### The elastic constant C44, elastic constant C13 and elastic constant C12 of crystals of space group P-4m2

Below, the elastic constant C44, elastic constant C13 and elastic constant C12 of 10 crystals of space group P-4m2 are shown. These values were obtained from PBEsol calculations in VASP. The column of mean atomic mass comes from the formula, not from the calculations.

```
crystal	mean atomic mass (u)	C44 (GPa)	C13 (GPa)	C12 (GPa)
MgScInC2	42	18	26.4	96
GaInBi2	151	21	31.5	22
NaZnCuTe2	81	4	32.7	23
TlCuTe2	131	23	39.1	27
In4SbAsP2	90	34	44.4	29
AlIn3As4	84	38	45.8	29
Ga3AlAs4	67	54	50.9	26
BeCuS2	34	53	79.6	56
GeC3	27	267	136.1	39
Co2NF	38	5	145.3	61
```

At the top of the range in elastic constant C12 stands MgScInC2, with 96 GPa. At the bottom stands GaInBi2, with 22 GPa. In most cases, a higher elastic constant C12 goes with a lower mean atomic mass. Exceptions may occur. MgScInC2 is an exception. Its elastic constant C12 is higher than that of GeC3 (96 GPa against 39 GPa). Yet its mean atomic mass, 42 u, is higher than that of GeC3, 27 u.